# Maximum zone-centre phonon frequency without LO shift, longitudinal speed of sound and bulk modulus of crystals of space group Cm

Here you will find calculated values of the maximum zone-centre phonon frequency without LO shift, longitudinal speed of sound and bulk modulus for 10 crystals of space group Cm. The calculations were done with PET-OMat-S in UPET.

| crystal | max. phonon at Γ, no LO shift (cm⁻¹) | longitudinal speed of sound (km/s) | bulk modulus (GPa) |
|---|---|---|---|
| Ge6Te5Se | 185 | 3.1 | 29 |
| Cd5HgTe5S | 227 | 3.1 | 36 |
| Ga5BiSb4 | 210 | 3.7 | 41 |
| In4SbAs2P | 283 | 3.9 | 46 |
| Al4In2P5N | 510 | 6.1 | 77 |
| Ga3InAsN3 | 567 | 5.4 | 106 |
| Al3Ga3Sb2N4 | 627 | 5.9 | 111 |
| InB4P5 | 734 | 8.2 | 123 |
| Ta3SbN4O4 | 939 | 6.2 | 209 |
| Nb3VC2N2 | 641 | 8.4 | 295 |

Crystals with a higher longitudinal speed of sound mostly have a higher bulk modulus as well, though not in every case. Not every pair follows the trend. Al4In2P5N, whose longitudinal speed of sound is higher than that of Ga3InAsN3 (6.1 km/s versus 5.4 km/s), has a bulk modulus of 77 GPa, which is lower than the 106 GPa found for Ga3InAsN3. For the 5 crystals in the table that contain nitrogen, the longitudinal speed of sound averages 6.4 km/s, while the remaining crystals average 4.4 km/s.